**Comparing films with (10-10) faces by surface energy and mean nearest-neighbour distance**

None of the numbers below were measured. The surface energy and mean nearest-neighbour distance of these 15 films with (10-10) faces were calculated with PET-MAD-S 1.6 in UPET.

```
crystal,crystal structure,film,surface energy (J/m²),mean nearest-neighbour distance (Å)
Hf2TiC3(10-10),P-3m1,11.2 Å,4.06,2.147
Ta2C(10-10),CdI2 type,13.5 Å,3.80,2.155
TaW2(10-10),P-3m1,15.8 Å,3.51,2.675
TaNb2N3(10-10),R32,7.4 Å,3.38,2.138
Ta5NbN6(10-10),P-62m,4.5 Å,3.23,1.996
TaN(10-10),P-62m,12.1 Å,2.86,2.083
Al5GaN6(10-10),P31m,4.7 Å,2.54,1.820
HfMoP(10-10),P-62m,11.9 Å,2.36,2.548
ZnO(10-10),wurtzite,11.4 Å,1.10,1.915
Mg2Sn(10-10),P-62m,9.7 Å,0.57,3.042
Ga3As2P(10-10),P6_3mc,3.4 Å,0.51,2.352
Li2SnF6(10-10),P-31m,17.5 Å,0.38,1.962
CdSe(10-10),wurtzite,7.6 Å,0.32,2.579
ZnTe(10-10),wurtzite,11.3 Å,0.31,2.592
HgS(10-10),wurtzite,11.0 Å,0.21,2.498
```

There is no clear trend linking mean nearest-neighbour distance and surface energy among these crystals. No crystal in the table exceeds the mean nearest-neighbour distance of Mg2Sn(10-10), at 3.042 Å, and none falls below that of Al5GaN6(10-10), at 1.820 Å.